## Crystals that contain strontium and their band gap, refractive index, effective hole mass and effective electron mass

The following table gives the band gap, refractive index, effective hole mass and effective electron mass for 12 crystals that contain strontium. Every entry is the result of a PBE calculation performed with VASP.

```
crystal             band gap (eV)  long-wavelength refractive index  hole mass (mₑ)  electron mass (mₑ)
SrMg2As2 (P-3m1)            1.342                              2.98             0.2               0.359
BaSrTi2O6 (Fm-3m)           1.749                              2.56             1.1               0.582
SrLi3AlTe4 (P-43m)          1.428                              2.37             0.8               0.316
SrHfAl2O6 (P4/mmm)          2.137                              2.21             0.8               0.579
BaSr3S4 (Pm-3m)             2.327                              2.17             0.5               0.424
BaSrSO (R3m)                2.223                              2.15             0.7               0.481
SrZrO3 (I4/mcm)             3.641                              2.15             2.3               0.690
Sr2H3I (P-3m1)              2.067                              2.13             0.3               0.577
SrHBr (P4/nmm)              3.825                              1.97             0.8               0.559
Sr2CaO3 (P-3m1)             3.326                              1.95             0.8               0.537
SrPbS2O6 (Pm)               3.664                              1.92             1.6               1.155
BaSrCl2F2 (Imma)            5.678                              1.70             1.5               0.590
```

There is a tendency, though not a strict one, for the refractive index to decrease as the band gap increases. Consider BaSr3S4 and Sr2H3I. The band gap is 2.327 eV for BaSr3S4 and 2.067 eV for Sr2H3I, so BaSr3S4 has the larger band gap. Its refractive index, however, is higher: 2.17, as against 2.13. Of the crystals in the table, SrMg2As2 has the highest refractive index, 2.98, and BaSrCl2F2 the lowest, 1.70.